The following Poisson's ratio, density, elastic constant C11 and shear modulus of 7 crystals that contain arsenic were calculated with VASP at the r2SCAN level.

| crystal | Poisson's ratio | density (g/cm³) | C11 (GPa) | shear modulus (GPa) |
|---|---|---|---|---|
| TaAs (I4_1md) | 0.2699 | 12.21 | 313 | 102.2 |
| InAs (Pa-3) | 0.2668 | 6.04 | 97 | 31.1 |
| Ga3As2N (I-4m2) | 0.2625 | 5.61 | 182 | 52.7 |
| Al2SbAs (P3m1) | 0.2581 | 3.98 | 116 | 36.7 |
| Al3SbAs2 (I-4m2) | 0.2557 | 3.91 | 130 | 40.1 |
| Ga2InAs3 (P3m1) | 0.2547 | 5.38 | 119 | 38.2 |
| GaBAs2 (P-4m2) | 0.2043 | 5.32 | 205 | 73.3 |

A higher Poisson's ratio generally goes with a higher density across these crystals. The tendency does not hold for Al2SbAs and Ga2InAs3. With a higher Poisson's ratio (0.2581 against 0.2547), Al2SbAs still has a lower density (3.98 g/cm³ against 5.38 g/cm³). The density of TaAs, 12.21 g/cm³, is the highest density listed, while that of Al3SbAs2, 3.91 g/cm³, is the lowest density.